Comparison of films with (001) faces that contain silicon by surface energy and work function

Below are 9 films with (001) faces that contain silicon with their surface energy and work function, each calculated in GPAW using PBE.

| crystal | crystal structure | film | surface energy (J/m²) | work function (eV) |
|---|---|---|---|---|
| ZrSi(001) | Cmcm | 17.0 Å | 1.8 | 3.542 |
| HfSi(001) | Pnma | 13.1 Å | 2.3 | 4.044 |
| MoSiGe(001) | Cmcm | 11.6 Å | 1.9 | 4.216 |
| ZrSi2(001) | Cmcm | 9.2 Å | 1.5 | 4.298 |
| HfTiSi4(001) | P2/c | 9.1 Å | 1.7 | 4.640 |
| CoIrSi2(001) | P2_1 | 4.6 Å | 1.5 | 4.694 |
| PdSi(001) | Pnma | 9.3 Å | 1.5 | 4.718 |
| NiSi(001) | P2_13 | 4.5 Å | 0.9 | 4.736 |
| CoNi4Si10(001) | C2/m | 8.1 Å | 1.4 | 4.998 |

Crystals with a larger work function tend to have a lower surface energy. Compare HfSi(001) with ZrSi(001): the work function of HfSi(001) is larger at 4.044 eV (against 3.542 eV), but its surface energy of 2.3 J/m² is higher than the 1.8 J/m² of ZrSi(001). The work function is largest for CoNi4Si10(001), at 4.998 eV, and smallest for ZrSi(001), at 3.542 eV.